This table covers 11 films with (101) faces. It shows the net spin moment per atom and density of states near the Fermi level of each. The values were computed with PBE, using GPAW.

```
crystal        crystal structure                    film  net moment per atom (μB)  DOS within 0.2 eV of the Fermi level (states/eV per atom)
Mn2GaSn(101)                   –  9 Å, Sn at the surface                       1.3                                                        0.6
LaCo2As2(101)             I4/mmm                  11.4 Å                       0.2                                                        0.7
BaCr2As2(101)             I4/mmm                  11.8 Å                       1.1                                                        0.7
CaCo2As2(101)             I4/mmm                  11.2 Å                       0.1                                                        0.7
LaMn2Ge2(101)             I4/mmm                   7.6 Å                       1.0                                                        0.7
BaMn2P2(101)              I4/mmm                   3.6 Å                       1.2                                                        0.9
FeNi(101)                 P4/mmm                   4.1 Å                       1.8                                                        1.1
FeNi2Ru(101)                   –  8 Å, Ru at the surface                       1.1                                                        1.1
CoPt(101)                 P4/mmm                  13.1 Å                       1.2                                                        1.2
Co2B(101)                 I4/mcm                   8.1 Å                       0.7                                                        1.2
CuRh2(101)                I4/mcm                   3.7 Å                       0.0                                                        1.6
```

The largest net spin moment per atom belongs to FeNi(101), with 1.8 μB. The smallest belongs to CuRh2(101), with 0.0 μB. Knowing the density of states near the Fermi level does not help to predict the net spin moment per atom for these crystals.